Minimum direct gap, lattice parameter c and isotopically pure lattice thermal conductivity at 300 K computed for crystals of space group Cmc2_1

The table lists 11 crystals of space group Cmc2_1 with their minimum direct gap, lattice parameter c and isotopically pure lattice thermal conductivity at 300 K. Every value comes from my PBEsol calculations in the unnamed code.

| crystal | minimum direct gap (eV) | c (Å) | lattice thermal conductivity at 300 K, single isotopes (W/(m K)) |
|---|---|---|---|
| Mg2PN3 | 4.33 | 4.7132 | 25.94 |
| Zn2PN3 | 3.35 | 4.9387 | 30.57 |
| Mg2AsN3 | 2.79 | 5.0361 | 38.97 |
| MgZn2S3 | 2.45 | 6.2631 | 14.39 |
| TaZn2N3 | 2.30 | 5.3667 | 23.31 |
| Mg2CdSeS2 | 2.28 | 6.6461 | 6.00 |
| MgZn2Te3 | 1.53 | 7.1317 | 7.32 |
| Mg2SbN3 | 1.44 | 5.3543 | 36.82 |
| VZn2N3 | 1.36 | 5.2186 | 25.16 |
| MgZn2O3 | 1.34 | 5.1864 | 26.70 |
| Ag2SiTe3 | 0.52 | 7.1463 | 1.03 |

As far as I can see, lattice parameter c tends to drop as isotopically pure lattice thermal conductivity at 300 K rises in this set. Mg2SbN3 and Mg2PN3 don't fit the trend. Although Mg2SbN3 has the higher isotopically pure lattice thermal conductivity at 300 K (36.82 W/(m K) versus 25.94 W/(m K)), its lattice parameter c is larger: 5.3543 Å against 4.7132 Å. The isotopically pure lattice thermal conductivity at 300 K ranges from 1.03 W/(m K) for Ag2SiTe3 up to 38.97 W/(m K) for Mg2AsN3. For the 6 crystals that contain nitrogen I get a mean isotopically pure lattice thermal conductivity at 300 K of 30.13 W/(m K), against 11.09 W/(m K) for all the others.